The table below gives the calculated density and mean nearest-neighbour distance of 10 crystals with the spinel structure that contain oxygen, obtained with PET-MAD-S 1.6 in UPET.

\begin{tabular}{lrr}
\hline
crystal & density (g/cm³) & mean nearest-neighbour distance (Å) \\
\hline
MgGa2O4 & 5.209 & 1.98 \\
Mg2TiO4 & 3.613 & 1.91 \\
CaIn2O4 & 5.561 & 2.20 \\
Na2MoO4 & 3.685 & 1.95 \\
Mg2SiO4 & 3.568 & 1.78 \\
MgAl2O4 & 3.587 & 1.92 \\
Ga2CdO4 & 6.568 & 2.03 \\
CdAl2O4 & 5.204 & 1.96 \\
MgRh2O4 & 6.258 & 2.01 \\
LiTi2O4 & 3.781 & 1.98 \\
\hline
\end{tabular}

The largest mean nearest-neighbour distance belongs to CaIn2O4 (2.20 Å), the smallest mean nearest-neighbour distance to Mg2SiO4 (1.78 Å). On the whole, the mean nearest-neighbour distance is larger where the density is higher. One exception is Mg2TiO4, whose density of 3.613 g/cm³ is higher than the 3.587 g/cm³ of MgAl2O4, whilst its mean nearest-neighbour distance, 1.91 Å, is smaller than 1.92 Å.